Values of band gap, volume per atom and formation energy are given for 16 crystals of space group Cm that contain arsenic. All were obtained from LDA calculations performed with GPAW 26.7.0. Band gaps calculated with LDA are usually smaller than measured values.

\begin{tabular}{lrrr}
\hline
crystal & band gap (eV) & volume per atom (Å³) & formation energy (eV/atom) \\
\hline
Ba2Mg4Bi3As & 0.552 & 30.63 & -0.734 \\
AlGa2InSb3As & 0.000 & 27.68 & -0.148 \\
Ba2Mg4BiAs3 & 0.570 & 27.31 & -0.879 \\
AlGa2InSb2As2 & 0.172 & 26.21 & -0.209 \\
Al2In3BAs6 & 0.301 & 22.88 & -0.141 \\
AlGa4As5 & 0.744 & 22.34 & -0.344 \\
AlGa2In2BAs6 & 0.338 & 22.06 & -0.157 \\
Al3Ga2As2P3 & 1.210 & 20.96 & -0.471 \\
AlIn2B3As6 & 0.000 & 18.78 & 0.080 \\
TaNbAsP & 0.000 & 15.98 & -0.887 \\
Ta2W2Mo2As5P & 0.000 & 15.70 & -0.363 \\
TaWMoAs2P & 0.000 & 15.44 & -0.435 \\
TaCrWAsP2 & 0.000 & 14.22 & -0.501 \\
B4As3P & 0.967 & 12.78 & -0.117 \\
B2AsP & 0.917 & 12.28 & -0.218 \\
B4AsP3 & 0.822 & 11.81 & -0.325 \\
\hline
\end{tabular}

Of the crystals listed, Ba2Mg4Bi3As has the largest volume per atom (30.63 Å³) and B4AsP3 the smallest (11.81 Å³). Among the crystals listed, the band gap gives no clear indication of the volume per atom.